For each of 7 films with (001) faces, the table gives the ionisation energy, band gap and electron affinity as calculated with PBEsol in VASP. Crystal structures were relaxed beforehand with PBE.

| crystal | crystal structure | film | ionisation energy (eV) | band gap (eV) | electron affinity (eV) |
|---|---|---|---|---|---|
| HfSnO4(001) | P2_1/c | 10.8 Å | 6.7 | 2.175 | 4.539 |
| Na3AsS4(001) | P-42_1c | 7.2 Å | 6.2 | 2.149 | 4.074 |
| Ge(001) | P4_32_12 | 5.4 Å, H-capped | 5.2 | 1.737 | 3.449 |
| TiO2(001) | – | 7 Å, O at the surface | 6.3 | 1.504 | 4.796 |
| Si3Ge(001) | P2/m | 6.8 Å, H-capped | 4.6 | 0.967 | 3.639 |
| AgCl(001) | rock salt | 14.0 Å | 5.6 | 0.870 | 4.689 |
| PbS(001) | rock salt | 15.0 Å | 4.5 | 0.788 | 3.689 |

- Crystals with a larger band gap tend to have a higher ionisation energy.
- An exception is Na3AsS4(001): its band gap is larger than that of TiO2(001) (2.149 eV against 1.504 eV), yet its ionisation energy is lower (6.2 eV against 6.3 eV).
- Of the crystals listed, HfSnO4(001) has the highest ionisation energy (6.7 eV) and PbS(001) the lowest (4.5 eV).